Each row of the table is one of 14 films with (110) faces that contain selenium, and the columns give the minimum direct gap, mean nearest-neighbour distance and ionisation energy. All values come from calculations with PBE, run in the unnamed plane-wave code.

```json
[
  {"crystal": "NaLuSeS(110)", "crystal structure": "I4_1md", "film": "11.9 Å", "minimum direct gap (eV)": 2.199, "mean nearest-neighbour distance (Å)": 2.67, "ionisation energy (eV)": 4.97},
  {"crystal": "Rb2Se(110)", "crystal structure": "antifluorite", "film": "5.7 Å", "minimum direct gap (eV)": 1.607, "mean nearest-neighbour distance (Å)": 3.36, "ionisation energy (eV)": 3.16},
  {"crystal": "AlAgSe2(110)", "crystal structure": "I-42d", "film": "6.4 Å", "minimum direct gap (eV)": 1.593, "mean nearest-neighbour distance (Å)": 2.42, "ionisation energy (eV)": 5.84},
  {"crystal": "CdSe(110)", "crystal structure": "–", "film": "9 Å, Se at the surface", "minimum direct gap (eV)": 1.349, "mean nearest-neighbour distance (Å)": 2.63, "ionisation energy (eV)": 5.72},
  {"crystal": "Pb2SeS(110)", "crystal structure": "P4mm", "film": "12.3 Å", "minimum direct gap (eV)": 1.209, "mean nearest-neighbour distance (Å)": 2.80, "ionisation energy (eV)": 4.52},
  {"crystal": "HgSe(110)", "crystal structure": "zinc blende", "film": "4.4 Å", "minimum direct gap (eV)": 1.112, "mean nearest-neighbour distance (Å)": 2.61, "ionisation energy (eV)": 5.40},
  {"crystal": "InAgSe2(110)", "crystal structure": "I-42d", "film": "8.8 Å", "minimum direct gap (eV)": 1.021, "mean nearest-neighbour distance (Å)": 2.59, "ionisation energy (eV)": 5.61},
  {"crystal": "SnPb3Te3Se(110)", "crystal structure": "P4/mmm", "film": "6.4 Å", "minimum direct gap (eV)": 0.919, "mean nearest-neighbour distance (Å)": 2.97, "ionisation energy (eV)": 4.32},
  {"crystal": "Pb5Se3S2(110)", "crystal structure": "C2/m", "film": "4.1 Å", "minimum direct gap (eV)": 0.767, "mean nearest-neighbour distance (Å)": 2.73, "ionisation energy (eV)": 4.56},
  {"crystal": "MgSe(110)", "crystal structure": "rock salt", "film": "9.7 Å", "minimum direct gap (eV)": 0.760, "mean nearest-neighbour distance (Å)": 2.66, "ionisation energy (eV)": 4.82},
  {"crystal": "Sb4Te3Se3(110)", "crystal structure": "C2/m", "film": "14.0 Å", "minimum direct gap (eV)": 0.650, "mean nearest-neighbour distance (Å)": 2.75, "ionisation energy (eV)": 4.96},
  {"crystal": "InCuSe2(110)", "crystal structure": "I-42d", "film": "8.3 Å", "minimum direct gap (eV)": 0.587, "mean nearest-neighbour distance (Å)": 2.44, "ionisation energy (eV)": 5.00},
  {"crystal": "Cd2SeS(110)", "crystal structure": "–", "film": "8 Å, S at the surface", "minimum direct gap (eV)": 0.368, "mean nearest-neighbour distance (Å)": 2.61, "ionisation energy (eV)": 5.27},
  {"crystal": "PbSe(110)", "crystal structure": "rock salt", "film": "11.0 Å", "minimum direct gap (eV)": 0.223, "mean nearest-neighbour distance (Å)": 2.99, "ionisation energy (eV)": 4.47}
]
```

The minimum direct gap ranges from 0.223 eV for PbSe(110) to 2.199 eV for NaLuSeS(110). In this table, the minimum direct gap and the ionisation energy show no clear relation to each other. Although Rb2Se(110) and AlAgSe2(110) are almost equal in minimum direct gap (1.607 eV against 1.593 eV), the ionisation energy of Rb2Se(110) is 3.16 eV and that of AlAgSe2(110) is 5.84 eV.